# Worked example: density and mean nearest-neighbour distance of crystals of two elements

For 11 crystals of two elements, the density and mean nearest-neighbour distance are given in the following table. The values were obtained from calculations with SevenNet-0 in SevenNet 0.13.0. No calculation is needed for the mean atomic mass, since it follows from the formula of each crystal.

| crystal | density (g/cm³) | mean atomic mass (u) | mean nearest-neighbour distance (Å) |
|---|---|---|---|
| LaCl3 (P6_3/m) | 3.7 | 61.31 | 2.9519 |
| SiGe (Pm) | 3.8 | 50.36 | 2.4097 |
| InSb (Pmna) | 6.8 | 118.29 | 3.0697 |
| Cu2O (antifluorite) | 6.8 | 47.70 | 2.2451 |
| Sn3Sb (I-42d) | 6.8 | 119.47 | 3.0802 |
| AlNi3 (P-3m1) | 7.2 | 50.77 | 2.4629 |
| Sn6O (P-31c) | 7.4 | 104.04 | 2.4310 |
| V3Mo (Fm-3m) | 7.4 | 62.19 | 2.6311 |
| CoCu3 (Cu3Au type) | 8.8 | 62.39 | 2.5528 |
| CoCu2 (I4/mmm) | 8.9 | 62.01 | 2.4703 |
| CrCo5 (Amm2) | 9.1 | 57.78 | 2.4284 |

As a rule, crystals with a larger mean nearest-neighbour distance are seen to have a higher mean atomic mass as well, although there are exceptions. The trend does not hold everywhere. Compared with Sn6O, LaCl3 has a larger mean nearest-neighbour distance (2.9519 Å against 2.4310 Å), but its mean atomic mass is lower (61.31 u against 104.04 u).